The table lists the minimum direct gap, volume per atom and effective electron mass of 10 crystals of four elements, calculated with PBE in VASP.

| crystal | structure | minimum direct gap (eV) | volume per atom (Å³) | electron mass (mₑ) |
|---|---|---|---|---|
| CsRb3ICl3 | Pm-3m | 4.379 | 43.62 | 0.41 |
| ZrHf2GeO8 | Amm2 | 2.530 | 11.23 | 0.74 |
| CaZr8Pb7O24 | Pm-3m | 2.504 | 14.62 | 0.34 |
| AgSn2SbO6 | R3 | 1.712 | 14.86 | 0.40 |
| Mg2Te3C2O3 | C2 | 1.238 | 24.31 | 0.40 |
| Sc2GaInS6 | R3 | 1.047 | 21.13 | 0.55 |
| SrTiCu2Se4 | Ama2 | 1.016 | 24.62 | 1.15 |
| La3Ge2N3O4 | I-4m2 | 0.920 | 12.98 | 0.27 |
| Sc4AlInSb6 | Cm | 0.889 | 35.31 | 0.61 |
| Mg2Cd4TeS5 | P3m1 | 0.361 | 26.71 | 0.15 |

CsRb3ICl3 has the largest volume per atom in the table, 43.62 Å³, and ZrHf2GeO8 the smallest, 11.23 Å³. Across these crystals, the minimum direct gap does not follow the volume per atom in any clear way.

Such calculations leave open whether all these crystals can be made, and several of them exist only as calculated structures.